Results for crystals of two elements: effective hole mass, effective electron mass and band gap

Values of effective hole mass, effective electron mass and band gap for 16 crystals of two elements are given below. They were calculated with GPAW at the GLLB-SC level. Before these calculations, all structures had been relaxed with HSE06.

\begin{tabular}{lrrrr}
\hline
crystal & structure & hole mass (mₑ) & electron mass (mₑ) & band gap (eV) \\
\hline
CdTe & wurtzite & 0.24 & 0.08 & 1.4 \\
InP & zinc blende & 0.17 & 0.08 & 1.4 \\
PbTe & rock salt & 0.14 & 0.16 & 1.5 \\
ZnTe & wurtzite & 0.26 & 0.10 & 1.9 \\
SnS2 & Fd-3m & 0.94 & 0.46 & 2.5 \\
GaN & zinc blende & 0.41 & 0.18 & 3.0 \\
BaSe & CsCl type & 0.43 & 0.37 & 3.0 \\
BeTe & zinc blende & 0.30 & 0.36 & 3.1 \\
SnO2 & rutile & 1.82 & 0.25 & 3.3 \\
BeSe & zinc blende & 0.39 & 0.35 & 4.2 \\
TiO2 & I4\_1/amd & 1.79 & 0.80 & 4.4 \\
BaO & rock salt & 0.96 & 0.53 & 4.6 \\
Nb2O5 & C2/m & 2.38 & 0.77 & 4.7 \\
MgSe & wurtzite & 0.69 & 0.24 & 5.0 \\
Si3N4 & P31c & 1.51 & 0.43 & 7.6 \\
CaF2 & fluorite & 0.67 & 0.62 & 12.9 \\
\hline
\end{tabular}

Splitting the table, the 4 crystals that contain tellurium average 2.0 eV in band gap. The others average 4.7 eV. Where the band gap is larger, the effective electron mass is mostly larger too. MgSe and SnS2 go against this tendency. MgSe has the larger band gap of the two (5.0 eV against 2.5 eV). Yet its effective electron mass is smaller: 0.24 mₑ against 0.46 mₑ.